### Calculated density, shortest interatomic distance, band gap and volume per atom of crystals of space group Pm-3n

Calculated density, shortest interatomic distance, band gap and volume per atom for 8 crystals of space group Pm-3n are given in the table. The calculations used PBE as implemented in the unnamed code.

| crystal | density (g/cm³) | shortest distance (Å) | band gap (eV) | volume per atom (Å³) |
|---|---|---|---|---|
| InP | 3.7 | 2.593 | 0.5 | 32.88 |
| GaAs | 4.0 | 2.506 | 0.0 | 29.63 |
| Ge | 6.1 | 2.709 | 0.0 | 19.93 |
| ZnO | 4.5 | 2.000 | 1.1 | 15.08 |
| Mo3Si | 8.9 | 2.453 | 0.0 | 14.76 |
| GaN | 4.8 | 1.970 | 1.5 | 14.41 |
| V3Si | 5.8 | 2.351 | 0.0 | 12.99 |
| AlN | 2.6 | 1.899 | 2.6 | 12.92 |

The shortest interatomic distance and the band gap broadly move in opposite directions. Crystals with a larger shortest interatomic distance mostly have a smaller band gap. One departure from the trend: InP has a larger shortest interatomic distance than V3Si (2.593 Å versus 2.351 Å), while its band gap is larger (0.5 eV versus 0.0 eV).